For 13 films that contain antimony, surface energy and band gap were calculated with PBE, using Quantum ESPRESSO. The results are collected below.

| crystal | crystal structure | film | surface energy (J/m²) | band gap (eV) |
|---|---|---|---|---|
| GeSnSb2Te5(010) | Cm | 12.4 Å | 0.12 | 0.53 |
| CdSbS2Cl(001) | Pnma | 12.8 Å | 0.21 | 0.92 |
| GaIn4Sb5(010) | Cm | 9.3 Å | 0.34 | 0.67 |
| PbSbBrO2(100) | I4mm | 5.9 Å | 0.39 | 1.14 |
| BaCd2Sb2(11-20) | P-3m1 | 7.3 Å | 0.40 | 0.46 |
| Ga5Sb4As(100) | Imm2 | 6.5 Å | 0.47 | 0.20 |
| Al3GaSb4(11-20) | R3m | 11.0 Å | 0.51 | 0.58 |
| LiZnSb(10-10) | P6_3mc | 3.9 Å | 0.63 | 0.00 |
| TiGaSb(100) | Fdd2 | 5.3 Å | 0.67 | 0.00 |
| La2AgIrSb2(11-20) | R3m | 4.7 Å | 0.67 | 0.62 |
| SrCaCu2Sb2(11-20) | P-3m1 | 9.0 Å | 0.70 | 0.39 |
| Sr4Sb2O(100) | I4/mmm | 12.5 Å | 0.73 | 0.00 |
| Ru2SbP(010) | Pmn2_1 | 12.9 Å | 1.34 | 0.00 |

The surface energy ranges from 0.12 J/m² for GeSnSb2Te5(010) to 1.34 J/m² for Ru2SbP(010). For most crystals, the larger the band gap, the lower the surface energy. The trend does not always hold. La2AgIrSb2(11-20) has a larger band gap than Ga5Sb4As(100) (0.62 eV against 0.20 eV), yet its surface energy is higher: 0.67 J/m² compared with 0.47 J/m².